The following entries cover 9 crystals of space group P2/c. Their band gaps are calculated values, obtained with PBEsol in CP2K 2026.2. Structural relaxation had been carried out earlier with PBE. The mean atomic mass is not a calculated result but follows directly from the formula.

\begin{tabular}{lrr}
\hline
crystal & band gap (eV) & mean atomic mass (u) \\
\hline
LuTaO4 & 4.238 & 70 \\
ScTaO4 & 4.043 & 48 \\
YTaO4 & 3.988 & 56 \\
LaTaO4 & 3.869 & 64 \\
LuNbO4 & 3.280 & 55 \\
MgWO4 & 3.276 & 45 \\
ZnWO4 & 2.803 & 52 \\
ZnTeO4 & 0.413 & 43 \\
ZnSeO4 & 0.244 & 35 \\
\hline
\end{tabular}

At one end of the range stands LuTaO4, with a band gap of 4.238 eV. At the other stands ZnSeO4, with 0.244 eV. As a rule, though not without exceptions, the crystals whose band gap is larger also have the higher mean atomic mass. Compared with LaTaO4, ScTaO4 has the larger band gap (4.043 eV against 3.869 eV) and yet the lower mean atomic mass (48 u against 64 u). Splitting the table gives a mean band gap of 1.153 eV for the 3 crystals that contain zinc and of 3.782 eV for all others. In the series ScTaO4 4.043 eV, YTaO4 3.988 eV, LaTaO4 3.869 eV, only one element changes, moving down a group, and the band gap falls at each step.